Calculations with LDA, run in SIESTA, provide the mean nearest-neighbour distance and band gap of the 8 sheets that contain platinum below.

```
crystal                                 form  mean nearest-neighbour distance (Å)  band gap (eV)
PtTeSe                          single layer                                 2.60            0.0
NbPtTe2Se2                      single layer                                 2.59            0.0
Nb2Pt2Te4Se3S                   single layer                                 2.56            0.0
ZrPtTe2S2                       single layer                                 2.52            0.0
PtSe2          parallel, Se over a deeper Se                                 2.52            0.2
Pt3SnSe6S2                      single layer                                 2.47            1.0
PtSnSe2S2                       single layer                                 2.46            1.1
Pt2Se3S                         single layer                                 2.44            1.4
```

The band gap and the mean nearest-neighbour distance mostly run in opposite directions: a larger band gap usually comes with a smaller mean nearest-neighbour distance. The mean band gap is 0.0 eV for the 4 crystals that contain tellurium and 0.9 eV for all other entries.